# Effective electron mass and minimum direct gap of crystals of space group P3m1 that contain nitrogen

This table covers 8 crystals of space group P3m1 that contain nitrogen. Their effective electron mass and minimum direct gap were calculated with rSCAN using GPAW 26.7.0. The geometries used here come from an earlier relaxation with PBEsol. The mean atomic mass is not a calculated result. It follows from the chemical formula.

| crystal | electron mass (mₑ) | minimum direct gap (eV) | mean atomic mass (u) |
|---|---|---|---|
| AlIn2N3 | 0.1 | 0.708 | 49.77 |
| YGaN2 | 0.2 | 1.561 | 46.66 |
| YScN2 | 0.7 | 2.193 | 40.47 |
| YGa4BN6 | 0.2 | 2.165 | 38.55 |
| YAlN2 | 0.3 | 2.929 | 35.98 |
| Sc2AlN3 | 1.6 | 3.309 | 26.49 |
| YAl4BN6 | 0.4 | 2.895 | 24.31 |
| AlBPN | 0.4 | 1.697 | 20.69 |

In most cases, a crystal whose minimum direct gap is larger also has a larger effective electron mass. YAlN2 runs against this tendency: its minimum direct gap of 2.929 eV is larger than that of YScN2 (2.193 eV), yet its effective electron mass, 0.3 mₑ, is smaller than the 0.7 mₑ of YScN2.